Computed values of band gaps for crystals that contain indium

For 10 crystals that contain indium, the band gaps given below were calculated with rev-vdW-DF2, using CP2K. The crystal structures were relaxed beforehand with PBE, a different method from the one used for these values. The column of mean atomic mass depends only on the formula of each crystal, not on the calculations.

```
crystal            mean atomic mass (u)  band gap (eV)
InSb (CsCl type)                    118           0.00
InBP2 (R3m)                          47           0.00
InAuPtSn (F-43m)                    156           0.00
YScInN3 (P-3m1)                      48           0.58
InAu2Sb3 (P3m1)                     146           0.00
Al2InP3 (Cmc2_1)                     44           1.83
Ga2InN3 (R3)                         49           0.61
Al2InSb3 (P3m1)                      89           0.45
AlInAs2 (F-43m)                      73           0.39
In2Pt8As (P4/mmm)                   170           0.00
```

A higher mean atomic mass tends to accompany a smaller band gap, though not in every case. Although Al2InSb3 has a higher mean atomic mass than InBP2 (89 u and 47 u), its band gap of 0.45 eV is larger than the 0.00 eV of InBP2. The 3 crystals that contain aluminium have a mean band gap of 0.89 eV, the others a mean of 0.17 eV.